Below you'll find Young's modulus and bulk modulus for 7 crystals of two elements. These are calculated values. I used VASP 6.6.1 with r2SCAN.

| crystal | structure | Young's modulus (GPa) | bulk modulus (GPa) |
|---|---|---|---|
| MnNi3 | Cu3Au type | 249.20 | 189 |
| ZnO | rock salt | 189.80 | 188 |
| CuO | wurtzite | 59.30 | 153 |
| Cd3Mo | Cu3Au type | 142.12 | 116 |
| ThAl | Cmcm | 102.22 | 73 |
| CdS | zinc blende | 46.65 | 61 |
| La3Mg | Cu3Au type | 48.67 | 30 |

Crystals with a higher bulk modulus mostly have a higher Young's modulus as well. It's a tendency, not a rule. Compare CuO with Cd3Mo. CuO has a higher bulk modulus (153 GPa against 116 GPa). Its Young's modulus, though, is lower: 59.30 GPa against 142.12 GPa.